The table below lists the surface energy and mean nearest-neighbour distance of 9 films with (110) faces. All values were calculated with PET-OMAD-S in UPET.

| crystal | crystal structure | film | surface energy (J/m²) | mean nearest-neighbour distance (Å) |
|---|---|---|---|---|
| HfRu(110) | CsCl type | 13.6 Å | 2.3 | 2.73 |
| ZrHfC2(110) | P4/mmm | 9.2 Å | 1.9 | 2.26 |
| PtRh(110) | P4/mmm | 11.6 Å | 2.4 | 2.67 |
| AlCu2Ag2(110) | I4mm | 8.4 Å | 1.2 | 2.53 |
| ZrTiN2(110) | P4/mmm | 6.6 Å | 1.3 | 2.14 |
| Ca(110) | fcc | 5.8 Å | 0.5 | 3.73 |
| In2Ge(110) | antifluorite | 4.8 Å | 0.5 | 2.94 |
| Rh(110) | fcc | 13.4 Å | 2.7 | 2.61 |
| TiTaVC3(110) | I4mm | 6.5 Å | 1.7 | 2.06 |

Between the mean nearest-neighbour distance and the surface energy, no consistent trend can be seen here. No crystal here exceeds Ca(110) in mean nearest-neighbour distance, which reaches 3.73 Å, and none falls below TiTaVC3(110), which comes to 2.06 Å.